The table below lists the maximum gap near the Fermi level and maximum atomic spin moment of 9 indium-doped crystals. All values were calculated with PBE in CP2K.

```json
[
  {"crystal": "TiMn2SnO6", "crystal structure": "R3", "defect": "In-doped, cell of 40 atoms", "max. gap near the Fermi level (eV)": 0.72, "max. spin moment of an atom (μB)": 4.757},
  {"crystal": "PbSbClO2", "crystal structure": "Cmcm", "defect": "In-doped, cell of 30 atoms", "max. gap near the Fermi level (eV)": 0.94, "max. spin moment of an atom (μB)": 0.700},
  {"crystal": "GeSnSe4", "crystal structure": "I-4", "defect": "In-doped, +1.5% biaxial strain in the (001) plane, cell of 30 atoms", "max. gap near the Fermi level (eV)": 1.40, "max. spin moment of an atom (μB)": 0.128},
  {"crystal": "TiSnO4", "crystal structure": "I-4m2", "defect": "In-doped, cell of 30 atoms", "max. gap near the Fermi level (eV)": 2.10, "max. spin moment of an atom (μB)": 0.154},
  {"crystal": "Sr2NCl", "crystal structure": "R-3m", "defect": "In-doped, cell of 28 atoms", "max. gap near the Fermi level (eV)": 0.75, "max. spin moment of an atom (μB)": 0.540},
  {"crystal": "ZrTiPb2O6", "crystal structure": "Pmm2", "defect": "In-doped, cell of 30 atoms", "max. gap near the Fermi level (eV)": 0.85, "max. spin moment of an atom (μB)": 0.713},
  {"crystal": "HfTiPb2O6", "crystal structure": "P4mm", "defect": "In-doped, cell of 30 atoms", "max. gap near the Fermi level (eV)": 0.76, "max. spin moment of an atom (μB)": 0.723},
  {"crystal": "Hf2TiVO8", "crystal structure": "Pm", "defect": "In-doped, cell of 24 atoms", "max. gap near the Fermi level (eV)": 2.06, "max. spin moment of an atom (μB)": 0.554},
  {"crystal": "Ga2NiS4", "crystal structure": "–", "defect": "In-doped, sheet, cell of 28 atoms", "max. gap near the Fermi level (eV)": 0.29, "max. spin moment of an atom (μB)": 1.244}
]
```

No crystal here exceeds In-doped TiSnO4 in maximum gap near the Fermi level, which reaches 2.10 eV, and none falls below In-doped Ga2NiS4, which comes to 0.29 eV. The maximum atomic spin moment and the maximum gap near the Fermi level move mostly in opposite directions: a larger maximum atomic spin moment usually goes with a smaller maximum gap near the Fermi level. The maximum atomic spin moment of In-doped PbSbClO2 is larger than that of In-doped Sr2NCl, 0.700 μB compared with 0.540 μB, and still its maximum gap near the Fermi level is larger: 0.94 eV for In-doped PbSbClO2, 0.75 eV for In-doped Sr2NCl.